Calculated maximum atomic spin moment and volume per atom of crystals that contain selenium

This table summarises the maximum atomic spin moment and volume per atom of 8 crystals that contain selenium. The values are not measured but were calculated with rev-vdW-DF2 in VASP.

| crystal | structure | max. spin moment of an atom (μB) | volume per atom (Å³) |
|---|---|---|---|
| MnSeO4 | Pnma | 4.4 | 13.403 |
| Cr2SeS | P4mm | 0.3 | 17.531 |
| NbVSe2S2 | P3m1 | 0.7 | 19.381 |
| Mn2P2Se3S3 | R3 | 4.1 | 21.362 |
| HfVSe4 | P-3m1 | 1.2 | 22.312 |
| VMoTe3Se | P-3m1 | 0.8 | 23.936 |
| MnGeP2Se6 | C2 | 4.2 | 24.379 |
| VSn3Se8 | P-3m1 | 1.0 | 24.466 |

The table offers no clear connection between the volume per atom of a crystal and its maximum atomic spin moment. Within this set, the largest volume per atom belongs to VSn3Se8 (24.466 Å³), while the smallest volume per atom is found for MnSeO4 (13.403 Å³).